Using SevenNet with SevenNet-l3i5, we computed the maximum shift of a host atom and defect formation energy of 10 point defects in crystals that contain phosphorus. The table gives the values.

```json
[
  {"crystal": "ScP", "crystal structure": "rock salt", "defect": "Sc interstitial, cell of 33 atoms", "max. shift of a host atom (Å)": 0.45, "defect formation energy (eV)": 6.08},
  {"crystal": "Li6PBrO5", "crystal structure": "F-43m", "defect": "O interstitial, cell of 53 atoms", "max. shift of a host atom (Å)": 0.14, "defect formation energy (eV)": 2.97},
  {"crystal": "GaIn5P6", "crystal structure": "P3m1", "defect": "Ga interstitial, cell of 37 atoms", "max. shift of a host atom (Å)": 0.10, "defect formation energy (eV)": 2.02},
  {"crystal": "Sr3P2", "crystal structure": "P-3m1", "defect": "Xe interstitial, cell of 31 atoms", "max. shift of a host atom (Å)": 0.16, "defect formation energy (eV)": 1.97},
  {"crystal": "In2AsP", "crystal structure": "Pmm2", "defect": "P vacancy (site 3 of 3), cell of 23 atoms", "max. shift of a host atom (Å)": 1.04, "defect formation energy (eV)": 1.91},
  {"crystal": "GaIn3As2P2", "crystal structure": "P3m1", "defect": "Ga interstitial, cell of 33 atoms", "max. shift of a host atom (Å)": 0.09, "defect formation energy (eV)": 1.39},
  {"crystal": "AlGa2As2P", "crystal structure": "Pm", "defect": "As-on-Ga antisite (site 3 of 4), cell of 24 atoms", "max. shift of a host atom (Å)": 0.12, "defect formation energy (eV)": 1.30},
  {"crystal": "Hf2AsP", "crystal structure": "P6_3/mmc", "defect": "As-on-P antisite, cell of 32 atoms", "max. shift of a host atom (Å)": 0.08, "defect formation energy (eV)": 0.74},
  {"crystal": "Ga4In2Sb3P3", "crystal structure": "Pmm2", "defect": "In-on-Ga antisite (next to 4 P), cell of 24 atoms", "max. shift of a host atom (Å)": 0.13, "defect formation energy (eV)": 0.07},
  {"crystal": "In4As2PN", "crystal structure": "Cm", "defect": "O interstitial, cell of 33 atoms", "max. shift of a host atom (Å)": 0.57, "defect formation energy (eV)": -1.24}
]
```

The maximum shift of a host atom did not follow the defect formation energy in any clear way here. Averaged over the 4 crystals that contain gallium, the maximum shift of a host atom was 0.11 Å. For the remaining crystals the mean was 0.41 Å.

The energies listed are for neutral defects, taking the pure elements as the source and sink of atoms.